The table lists the Poisson's ratio and minimum optical phonon frequency of 16 crystals that contain cobalt, calculated with MACE-MPA-0 in MACE 0.3.16.

```json
[
  {"crystal": "Fe2Co3Pt (Cmmm)", "Poisson's ratio": 0.386, "min. optical phonon at Γ (cm⁻¹)": -33.37},
  {"crystal": "Co2Mo (cubic Laves)", "Poisson's ratio": 0.298, "min. optical phonon at Γ (cm⁻¹)": 21.74},
  {"crystal": "Al7CoCu4Ir4 (Cmm2)", "Poisson's ratio": 0.330, "min. optical phonon at Γ (cm⁻¹)": 46.45},
  {"crystal": "Al3CoNiPt (C2/m)", "Poisson's ratio": 0.371, "min. optical phonon at Γ (cm⁻¹)": 71.07},
  {"crystal": "Al3CoNiCu (Pm)", "Poisson's ratio": 0.311, "min. optical phonon at Γ (cm⁻¹)": 77.40},
  {"crystal": "Ti3CoPd2Ge3 (Amm2)", "Poisson's ratio": 0.313, "min. optical phonon at Γ (cm⁻¹)": 79.83},
  {"crystal": "CoMo2 (Fmmm)", "Poisson's ratio": 0.385, "min. optical phonon at Γ (cm⁻¹)": 96.89},
  {"crystal": "ZrCo2 (cubic Laves)", "Poisson's ratio": 0.378, "min. optical phonon at Γ (cm⁻¹)": 104.89},
  {"crystal": "AlCoAg (I4mm)", "Poisson's ratio": 0.312, "min. optical phonon at Γ (cm⁻¹)": 105.42},
  {"crystal": "Co3IrRu (I4mm)", "Poisson's ratio": 0.278, "min. optical phonon at Γ (cm⁻¹)": 105.60},
  {"crystal": "Fe3CoNi8 (Pmmm)", "Poisson's ratio": 0.288, "min. optical phonon at Γ (cm⁻¹)": 110.68},
  {"crystal": "Al4CoRh (P4/mmm)", "Poisson's ratio": 0.282, "min. optical phonon at Γ (cm⁻¹)": 121.37},
  {"crystal": "Co2Ir (I4/mmm)", "Poisson's ratio": 0.272, "min. optical phonon at Γ (cm⁻¹)": 131.85},
  {"crystal": "MnFe3Co2 (P-3m1)", "Poisson's ratio": 0.281, "min. optical phonon at Γ (cm⁻¹)": 142.15},
  {"crystal": "Co4Ni3Cu (P-4m2)", "Poisson's ratio": 0.281, "min. optical phonon at Γ (cm⁻¹)": 144.42},
  {"crystal": "AlCoRu (I4mm)", "Poisson's ratio": 0.279, "min. optical phonon at Γ (cm⁻¹)": 146.44}
]
```

For the majority of entries, a higher Poisson's ratio is accompanied by a lower minimum optical phonon frequency. ZrCo2 and Co2Mo depart from this tendency. ZrCo2 has the higher Poisson's ratio (0.378 against 0.298), yet its minimum optical phonon frequency (104.89 cm⁻¹) is higher than that of Co2Mo (21.74 cm⁻¹). The lowest minimum optical phonon frequency in the table is that of Fe2Co3Pt (−33.37 cm⁻¹), and the highest minimum optical phonon frequency is that of AlCoRu (146.44 cm⁻¹).

Negative entries among the tabulated phonon frequencies correspond to imaginary frequencies. They mark structures that are not stable in the form considered.